Data on crystals of two elements: density of states near the Fermi level and Fermi velocity

This table collects calculated density of states near the Fermi level and Fermi velocity for 11 crystals of two elements, obtained with r2SCAN as implemented in VASP 6.6.1. All calculations use structures relaxed beforehand with PBE. The column of mean atomic mass derives from the chemical formula rather than from the calculations.

```
crystal,structure,DOS within 0.2 eV of the Fermi level (states/eV per atom),mean atomic mass (u),mean Fermi velocity (×10⁵ m/s)
TiTa,CsCl type,1.97,114.41,3.8
CuRh3,Pmmm,1.28,93.07,2.9
AlMo2,fluorite,1.19,72.96,3.4
NbP,rock salt,0.70,61.94,7.3
Ni3Sb,Fm-3m,0.65,74.46,5.3
CrMo2,I4/mmm,0.64,81.30,6.1
NiBi,NiAs type,0.63,133.84,6.1
SnBi,I-4m2,0.52,163.84,11.0
GeSn,I-4m2,0.42,95.67,12.7
TiSi,I-4m2,0.35,37.98,4.2
CoSi2,fluorite,0.33,38.37,7.8
```

In general, a higher density of states near the Fermi level goes with a lower Fermi velocity in this table, though not in every case. For NbP and TiSi, the tendency is reversed. Although NbP has the higher density of states near the Fermi level (0.70 states/eV per atom against 0.35 states/eV per atom), its Fermi velocity of 7.3 ×10⁵ m/s is higher than that of TiSi, 4.2 ×10⁵ m/s. For Fermi velocity, the extremes are GeSn with 12.7 ×10⁵ m/s and CuRh3 with 2.9 ×10⁵ m/s.